Crystals of space group R32 and their band gap, density and lattice parameter a

Below you'll find band gap, density and lattice parameter a for 10 crystals of space group R32. These are calculated values. I used SIESTA with vdW-DF-cx. I didn't calculate the mean atomic mass. It's taken from the formula of each crystal.

```
crystal    mean atomic mass (u)  band gap (eV)  density (g/cm³)   a (Å)
Au5Sn                       184            0.0           16.905  5.1091
LaYAl2Se6                    76            0.7            5.390  7.1055
AlGaO3                       29            3.8            5.146  4.9419
AlInO3                       38            2.2            5.818  5.2516
LuYO3                        62            4.2            7.400  5.7166
Si5Sn                        43            0.0            3.968  6.0372
YAlO3                        33            4.0            4.746  5.3757
Ag5Sn                       110            0.0           10.040  5.1104
In5Sn                       115            0.0            7.124  5.7633
Sc2H3Br3                     42            1.8            4.325  6.1535
```

If you sort by band gap, the mean atomic mass mostly drops as you go. A larger band gap tends to mean a lower mean atomic mass. Compare LuYO3 with AlInO3. LuYO3 has a larger band gap (4.2 eV against 2.2 eV). Its mean atomic mass, though, is higher: 62 u against 38 u. The 4 crystals that contain oxygen have a mean band gap of 3.5 eV. The others average 0.4 eV.